Table of minimum direct gaps: crystals of space group C2/m

Below are 8 crystals of space group C2/m. Their minimum direct gaps come from LDA calculations run in GPAW with local orbitals. Structural relaxation was done first, with r2SCAN+D3(BJ), and the calculations here were run on the resulting structures. The mean atomic mass is not a calculated result. It follows directly from the formula.

\begin{tabular}{lrr}
\hline
crystal & mean atomic mass (u) & minimum direct gap (eV) \\
\hline
Zr3HfS8 & 59.1 & 0.80 \\
BiS2 & 91.0 & 1.16 \\
Hf2TiS6 & 66.4 & 0.47 \\
Hf2SnS6 & 74.2 & 1.12 \\
Bi6Te7Se2 & 153.7 & 0.42 \\
H4C9N2O & 9.8 & 1.41 \\
Sc6Te7Se2 & 88.1 & 1.13 \\
ZrSn3S8 & 58.7 & 0.68 \\
\hline
\end{tabular}

The minimum direct gap ranges from 0.42 eV for Bi6Te7Se2 up to 1.41 eV for H4C9N2O. In this table the minimum direct gap and the mean atomic mass show no clear relation.